For 8 point defects in crystals that contain aluminium, we compute the maximum atomic spin moment and density of states near the Fermi level with r2SCAN, using VASP, and collect the results in the table below. The crystal structures come from an earlier relaxation with PBE.

```
crystal      crystal structure                                           defect  max. spin moment of an atom (μB)  DOS within 0.4 eV of the Fermi level (states/eV per atom)
Al5CuW2                   Cmmm  25% Cr, +1.6% biaxial strain in the (110) plane                             2.737                                                        0.3
AlNiAg                    I4mm                       Co-doped, cell of 27 atoms                             1.444                                                        0.4
AlNi                    P4/mmm    25% Fe, −1% biaxial strain in the (001) plane                             1.756                                                        0.4
Ti4Al11Ni                 P4mm       Ti vacancy (site 3 of 4), cell of 31 atoms                             0.595                                                        0.4
CrAlMo                    I4mm                     Mo vacancy, cell of 26 atoms                             2.066                                                        0.6
BaHfAl4                  F-43m                       Ti-doped, cell of 24 atoms                             0.002                                                        0.6
Lu2Al3Fe                  R-3m                     Lu vacancy, cell of 23 atoms                             2.714                                                        0.6
Al2Fe3Mo3C2              P-4m2                                         16.7% Cr                             2.351                                                        0.7
```

For this set of crystals, knowing the density of states near the Fermi level tells us little about the maximum atomic spin moment. Of all the crystals here, Al5CuW2 with 25% Cr shows the largest maximum atomic spin moment, at 2.737 μB, while Ti-doped BaHfAl4 shows the smallest maximum atomic spin moment, at 0.002 μB.